Calculated density of states near the Fermi level and work function for films that contain platinum

This table covers 13 films that contain platinum. Its columns hold the density of states near the Fermi level and work function, which we obtain from r2SCAN+SOC calculations in the unnamed plane-wave code. r2SCAN supplies the relaxed structures on which these calculations rest.

```
crystal          crystal structure    film  DOS within 0.2 eV of the Fermi level (states/eV per atom)  work function (eV)
Pt5Rh(110)                  P4/mmm   5.8 Å                                                       1.53               5.554
TiPt3(111)              Cu3Au type  13.5 Å                                                       0.40               5.304
NbPt8(001)                  I4/mmm   7.8 Å                                                       0.98               5.251
InPt3(311)              Cu3Au type   7.2 Å                                                       0.78               4.930
PaPt3(0001)               P6_3/mmc   5.0 Å                                                       0.47               4.800
Al2Pt(311)            antifluorite   7.1 Å                                                       0.50               4.508
YPt2Ge2(110)                P4/nmm   8.4 Å                                                       0.35               4.301
PdPtSiGe(010)               Pmc2_1  18.3 Å                                                       0.33               4.232
LaPt2Si2(110)               P4/nmm   8.5 Å                                                       0.30               4.000
Ta8Pt(100)                  I4/mmm  19.2 Å                                                       0.84               3.948
Sc4GaPt3(11-20)               R-3m  11.6 Å                                                       0.56               3.769
SrPt2Si(11-20)              P6_222   7.2 Å                                                       0.49               3.749
CaGaPt(010)                   Pnma   8.8 Å                                                       0.53               3.562
```

We find the largest work function for Pt5Rh(110), at 5.554 eV, and the smallest work function for CaGaPt(010), at 3.562 eV. Here the work function gives no clear guide to the density of states near the Fermi level.

The mean work function comes to 3.994 eV for the 3 crystals that contain silicon, against 4.593 eV for the rest. The work function hardly separates LaPt2Si2(110) (4.000 eV) from Ta8Pt(100) (3.948 eV), but the density of states near the Fermi level does, with 0.30 states/eV per atom against 0.84 states/eV per atom.